### Crystals of space group I4/m: mean nearest-neighbour distance and density

Each row is one of 16 crystals of space group I4/m, with its calculated mean nearest-neighbour distance and density. The method was LDA, and the program was CP2K.

```
crystal	mean nearest-neighbour distance (Å)	density (g/cm³)
PbTiO3	1.90	7.235
YAl4N5	1.96	4.671
YSc4N5	2.19	4.879
YIn4N5	2.27	8.070
CoNi4Si10	2.29	5.096
B2Te5	2.38	6.183
Mg5TeS4	2.54	3.298
Al4Co	2.61	4.149
Cd5TeS4	2.63	6.482
Ga2Te5	2.69	6.157
Al4Cu	2.70	3.916
Sn5TeS4	2.77	5.721
Al4Ag	2.79	4.510
In2Te5	2.84	6.268
Pb5TeS4	2.87	8.235
Tl2Te5	2.91	7.465
```

No clear link between density and mean nearest-neighbour distance appears here. Down one group of the periodic table: Ga2Te5 6.157 g/cm³, In2Te5 6.268 g/cm³, Tl2Te5 7.465 g/cm³. The density rises at each step.